**Net spin moments per atom for a set of crystals of the Cu3Au type**

Using FLEUR MaX-R8.1 with PBEsol, net spin moments per atom were computed for 13 crystals of the Cu3Au type, and these values make up the table below. The crystal structures used here had previously been relaxed with PBE. The mean atomic mass is not a calculated result: it follows directly from the formula.

```
crystal  mean atomic mass (u)  net moment per atom (μB)
Co3Mo                   68.19                     0.000
NiIr3                  158.84                     0.311
Ni3Au                   93.26                     0.415
Li3Fe                   19.17                     0.615
MnZn3                   62.77                     0.643
FeIr3                  158.13                     0.768
Co3Ru                   69.47                     0.858
AlCo3                   50.95                     0.966
FePt3                  160.27                     1.080
FePd3                   93.78                     1.082
Co3Pd                   70.80                     1.398
FeCo3                   58.16                     1.856
Fe3Pt                   90.65                     2.126
```

If the crystals are sorted by net spin moment per atom, the mean atomic mass column does not follow in any clear way.